**Computed mean nearest-neighbour distance, density and formation energy for a set of crystals that contain silicon**

The following table reports calculated mean nearest-neighbour distance, density and formation energy for 9 crystals that contain silicon, obtained with PET-MAD-S 1.6 in UPET 0.3.1. The mean atomic mass listed in the table is not a calculated quantity but follows directly from the chemical formula.

| crystal | structure | mean nearest-neighbour distance (Å) | mean atomic mass (u) | density (g/cm³) | formation energy (eV/atom) |
|---|---|---|---|---|---|
| BaLi2Si | Pmmn | 2.8583 | 44.8 | 3.0 | −0.346 |
| W3Si4Ge2 | C2/m | 2.5940 | 89.9 | 10.7 | −0.144 |
| Si3Sn5 | Cm | 2.6373 | 84.7 | 4.8 | 0.165 |
| SiN | Pnnm | 1.7357 | 21.0 | 2.8 | −0.974 |
| SiGe2Sn | Pm | 2.4632 | 73.0 | 4.9 | 0.052 |
| ZrHfSiGe | Pm | 2.6198 | 92.6 | 8.6 | −0.839 |
| Ti6AlSiC4 | P-6m2 | 2.2215 | 32.5 | 4.3 | −0.949 |
| Ba4Mg2In2Si3Ge | Fmm2 | 2.9634 | 82.0 | 4.4 | −0.489 |
| Si8Ge7C | C2 | 2.2395 | 46.6 | 4.0 | 0.076 |

The mean atomic mass and the density are positively correlated: where the mean atomic mass is higher, the density is usually higher too. Comparing BaLi2Si and Ti6AlSiC4 shows a deviation from this behaviour, since BaLi2Si combines a higher mean atomic mass (44.8 u against 32.5 u) with a density that is lower (3.0 g/cm³ against 4.3 g/cm³).

Because density is the ratio of mean atomic mass to volume per atom, BaLi2Si can be less dense than Ti6AlSiC4 while having the heavier atoms. Its atoms take up more room (24.50 Å³ compared with 12.42 Å³), and this fully explains the difference. A mean density of 6.5 g/cm³ is found for the 5 crystals that contain germanium, and one of 3.7 g/cm³ for all others. Among the crystals considered, W3Si4Ge2 has the highest density (10.7 g/cm³), whereas SiN has the lowest density (2.8 g/cm³).